### Results for crystals that contain silicon: refractive index, static permittivity and effective electron mass

For 7 crystals that contain silicon we calculated refractive index, static permittivity and effective electron mass with PBEsol, using Quantum ESPRESSO, and collected the results in the table.

```
crystal           structure  long-wavelength refractive index  static relative permittivity  electron mass (mₑ)
Si2GeSnO8              Immm                               2.0                         14.55                0.31
SrSiO3     cubic perovskite                               2.0                         19.89                0.33
Ge2SiN4                 R3m                               2.5                         15.01                0.37
SiGe3C4               P-43m                               2.8                         10.92                0.38
Si3GeO8                P2/m                               1.9                         11.73                0.46
CsKSiF6               F-43m                               1.4                          9.64                0.54
Si3N4                 I-43d                               2.2                          9.53                0.61
```

Crystals with a higher static permittivity mostly have a smaller effective electron mass. The tendency does not hold for SrSiO3 and Si2GeSnO8. The static permittivity of SrSiO3 is higher, at 19.89 against 14.55, but its effective electron mass is larger: 0.33 mₑ against 0.31 mₑ. Si3N4 tops the table in effective electron mass with 0.61 mₑ, while Si2GeSnO8 comes last with 0.31 mₑ.